Calculated mean nearest-neighbour distance, maximum zone-centre phonon frequency without LO shift and net spin moment per atom of crystals that contain molybdenum

Below are 8 crystals that contain molybdenum with their mean nearest-neighbour distance, maximum zone-centre phonon frequency without LO shift and net spin moment per atom. All values were calculated with r2SCAN using VASP.

```
crystal       structure  mean nearest-neighbour distance (Å)  max. phonon at Γ, no LO shift (cm⁻¹)  net moment per atom (μB)
PdMoSi     half-Heusler                                2.556                                243.41                     0.666
NiMoSi     half-Heusler                                2.415                                292.33                     0.633
CoMoSi     half-Heusler                                2.389                                323.46                     0.296
Rb4MoS4           P-43m                                2.783                                367.21                     0.222
MoO2             rutile                                2.000                                604.81                     0.667
Ba2CoMoO6         Fm-3m                                2.135                                722.72                     0.300
Ba2NiMoO6         Fm-3m                                2.131                                763.13                     0.200
InMoO4             Cmmm                                1.980                                797.90                     0.167
```

InMoO4 comes out on top for maximum zone-centre phonon frequency without LO shift with 797.90 cm⁻¹, while PdMoSi sits at the bottom with 243.41 cm⁻¹. There is a general tendency here: the mean nearest-neighbour distance is mostly smaller where the maximum zone-centre phonon frequency without LO shift is higher. Compare Rb4MoS4 with NiMoSi. Although the maximum zone-centre phonon frequency without LO shift of Rb4MoS4 is higher (367.21 cm⁻¹ against 292.33 cm⁻¹), its mean nearest-neighbour distance is larger, at 2.783 Å against 2.415 Å. The 4 crystals that contain oxygen have a mean maximum zone-centre phonon frequency without LO shift of 722.14 cm⁻¹, the others one of 306.60 cm⁻¹.